Here we look at 13 point defects in crystals that contain silicon. Their gap between filled and empty levels, maximum shift of a host atom and defect formation energy were calculated with PBEsol in VASP and are given in the table.

| crystal | crystal structure | defect | gap between filled and empty levels (eV) | max. shift of a host atom (Å) | defect formation energy (eV) |
|---|---|---|---|---|---|
| Si11Sn | P-4m2 | Si vacancy (site 6 of 6), cell of 23 atoms | 0.00 | 1.0 | 3.23 |
| Ge2SiN4 | Imma | Si vacancy, cell of 27 atoms | 1.85 | 0.7 | 8.92 |
| BeSiN2 | I-42d | Si vacancy, cell of 31 atoms | 3.47 | 0.7 | 9.05 |
| Si2GeO6 | C2 | O vacancy (site 3 of 3), cell of 35 atoms | 4.28 | 0.6 | 5.43 |
| BaSi2 | P4_332 | Si vacancy, cell of 23 atoms | 0.00 | 0.5 | 1.12 |
| SiGeO4 | P2_1/c | O vacancy (next to 2 Ge and 1 Si), cell of 35 atoms | 2.77 | 0.4 | 5.05 |
| Mg4SiGeO8 | P3m1 | Si-on-Mg antisite (site 1 of 2), cell of 28 atoms | 1.03 | 0.3 | 5.10 |
| ZrHfSi2O8 | I-4m2 | O vacancy (site 2 of 2), cell of 35 atoms | 2.61 | 0.3 | 5.74 |
| Co4Si3Ge | R3 | Si-on-Co antisite (next to 6 Co, 1 Ge and 6 Si), cell of 32 atoms | 0.00 | 0.2 | 3.34 |
| Si2GeSn | P-4m2 | Si-on-Sn antisite, cell of 32 atoms | 0.14 | 0.2 | -0.28 |
| SiC | P3m1 | C vacancy (site 1 of 5), cell of 39 atoms | 0.02 | 0.1 | 3.49 |
| Si3Ge4Sn3 | R3m | Ge-on-Si antisite (next to 1 Ge and 3 Si), cell of 30 atoms | 0.00 | 0.0 | -0.12 |
| Si13Ge | Cm | Ge-on-Si antisite (site 4 of 13), cell of 42 atoms | 0.48 | 0.0 | 0.00 |

The Si vacancy in BeSiN2 has the highest defect formation energy here, 9.05 eV, while the Si-on-Sn antisite in Si2GeSn has the lowest defect formation energy, -0.28 eV. As a rule of thumb for this table, the defect formation energy is higher in crystals whose gap between filled and empty levels is larger.

The tendency does not hold everywhere. Compare the Si-on-Sn antisite in Si2GeSn and the Si vacancy in Si11Sn: the gap between filled and empty levels is 0.14 eV for the Si-on-Sn antisite in Si2GeSn and 0.00 eV for the Si vacancy in Si11Sn, while the defect formation energy is -0.28 eV for the Si-on-Sn antisite in Si2GeSn and 3.23 eV for the Si vacancy in Si11Sn, so the defect formation energy of the Si-on-Sn antisite in Si2GeSn is lower. Averaged over the 3 crystals that contain tin, the defect formation energy is 0.94 eV. For the rest it is 4.72 eV. Each defect is neutral, and its energy is computed for atoms exchanged with the pure elements.